Listed here are 15 crystals of three elements together with their Debye temperature, density, shear modulus and mean nearest-neighbour distance. The calculations used SevenNet-l3i5+D3(BJ) as implemented in SevenNet.

| crystal | structure | elastic Debye temperature (K) | density (g/cm³) | shear modulus (GPa) | mean nearest-neighbour distance (Å) |
|---|---|---|---|---|---|
| Sc4AlN5 | C2/m | 850 | 4.301 | 138.7 | 2.16 |
| YSc4N5 | C2/m | 772 | 4.731 | 135.6 | 2.22 |
| Sc4InN5 | C2/m | 711 | 5.257 | 124.1 | 2.23 |
| Al4GeO8 | C2/m | 756 | 3.934 | 95.4 | 1.80 |
| Ge3Sn3N8 | Imm2 | 539 | 6.912 | 94.3 | 2.01 |
| YInN2 | C2/m | 480 | 7.071 | 84.5 | 2.31 |
| Mg2CdO3 | P2_1/m | 568 | 5.420 | 77.1 | 2.13 |
| GdScO3 | Pnma | 483 | 6.641 | 75.4 | 2.13 |
| ScIn3O6 | R-3 | 451 | 6.344 | 63.0 | 2.11 |
| NbRhSi | half-Heusler | 328 | 7.463 | 46.0 | 2.53 |
| GaAlP2 | P3m1 | 431 | 3.261 | 40.6 | 2.35 |
| YPdSb | half-Heusler | 251 | 7.570 | 34.8 | 2.83 |
| Zn3HgTe4 | P3m1 | 165 | 6.297 | 14.8 | 2.67 |
| ZnCdSe2 | P3m1 | 183 | 5.425 | 14.0 | 2.51 |
| Na3LiS4 | P-3m1 | 289 | 2.184 | 11.9 | 2.48 |

Of all entries, Sc4AlN5 has the highest Debye temperature (850 K) and Zn3HgTe4 the lowest (165 K). On the whole, Debye temperature follows shear modulus: where the shear modulus is higher, the Debye temperature tends to be higher. Compare Zn3HgTe4 with Na3LiS4. Zn3HgTe4 has the higher shear modulus, 14.8 GPa against 11.9 GPa, and still its Debye temperature of 165 K is lower than the 289 K of Na3LiS4. The 5 crystals that contain nitrogen have a mean Debye temperature of 670 K, the others one of 390 K.